Listed below are the minimum direct gap and volume per atom of 11 crystals that contain scandium, each computed at the PBE level with Quantum ESPRESSO 7.5.

```json
[
  {"crystal": "Sc2InN3", "structure": "I4/mmm", "minimum direct gap (eV)": 0.60, "volume per atom (Å³)": 12.01},
  {"crystal": "Y2Sc3GaN6", "structure": "Cm", "minimum direct gap (eV)": 0.85, "volume per atom (Å³)": 12.41},
  {"crystal": "Sc2HfPbO6", "structure": "P4/mmm", "minimum direct gap (eV)": 1.04, "volume per atom (Å³)": 12.85},
  {"crystal": "ScAlInN3", "structure": "I4mm", "minimum direct gap (eV)": 1.04, "volume per atom (Å³)": 11.18},
  {"crystal": "Sc2CS", "structure": "P3m1", "minimum direct gap (eV)": 1.34, "volume per atom (Å³)": 20.03},
  {"crystal": "LiScIr4O8", "structure": "F-43m", "minimum direct gap (eV)": 1.36, "volume per atom (Å³)": 12.06},
  {"crystal": "KScPBr", "structure": "R3m", "minimum direct gap (eV)": 2.16, "volume per atom (Å³)": 27.00},
  {"crystal": "ScBN2", "structure": "R3m", "minimum direct gap (eV)": 2.64, "volume per atom (Å³)": 10.09},
  {"crystal": "ScNbO4", "structure": "I4_1/a", "minimum direct gap (eV)": 3.58, "volume per atom (Å³)": 11.20},
  {"crystal": "LaYSc2O6", "structure": "P3m1", "minimum direct gap (eV)": 3.67, "volume per atom (Å³)": 13.36},
  {"crystal": "LuSc3O6", "structure": "R3", "minimum direct gap (eV)": 4.47, "volume per atom (Å³)": 12.20}
]
```

The minimum direct gap ranged from 0.60 eV for Sc2InN3 to 4.47 eV for LuSc3O6. In this set of crystals, the volume per atom varied without any apparent dependence on the minimum direct gap. The 5 crystals that contain oxygen had a mean minimum direct gap of 2.82 eV, compared with 1.44 eV for the remainder.